The following table contains the calculated distance to the site's neighbours and change in volume per atom for 14 point defects in crystals that contain aluminium. All values were obtained with PBE in VASP.

```
crystal,crystal structure,defect,mean distance to neighbours (Å),change in volume (%)
Ca4AlBi,P4mm,"Sr-doped, cell of 24 atoms",3.544,1.177
MgAl2,Cmcm,"Ni-doped, cell of 36 atoms",3.003,-0.207
AlInAs2,R3m,25% Sn,2.823,5.210
Al4Ni2AgRu,R-3m,6.25% Si,2.726,-0.382
Al2Ga3As5,R3m,20% Sn,2.694,4.756
AlGa2As3,P3m1,"Bi-doped, cell of 24 atoms",2.668,2.950
AlRu,CsCl type,25% Nb,2.640,4.574
Al2Ni3Pt3,Pmmm,"12.5% Fe, +2.4% biaxial strain in the (001) plane",2.620,-0.042
AlNi,Cmmm,"25% Pd, −2% biaxial strain in the (110) plane",2.512,3.505
AlCo,P4/mmm,"Ge-doped, −0.5% biaxial strain in the (001) plane, cell of 32 atoms",2.446,0.378
AlInCu2O4,C2/m,"Hg-doped, cell of 32 atoms",2.413,5.070
AlCuAsI,I2_12_12_1,25% S,2.334,0.635
Ti5Al2C3,R-3m,16.7% B,2.205,1.309
AlGaPN,P3m1,"25% O, +0.8% biaxial strain in the (0001) plane",2.103,0.146
```

The distance to the site's neighbours and the change in volume per atom did not show any consistent trend with respect to each other in this set. The largest change in volume per atom in the set belonged to AlInAs2 with 25% Sn, at 5.210 %, while Al4Ni2AgRu with 6.25% Si had the smallest change in volume per atom, at −0.382 %.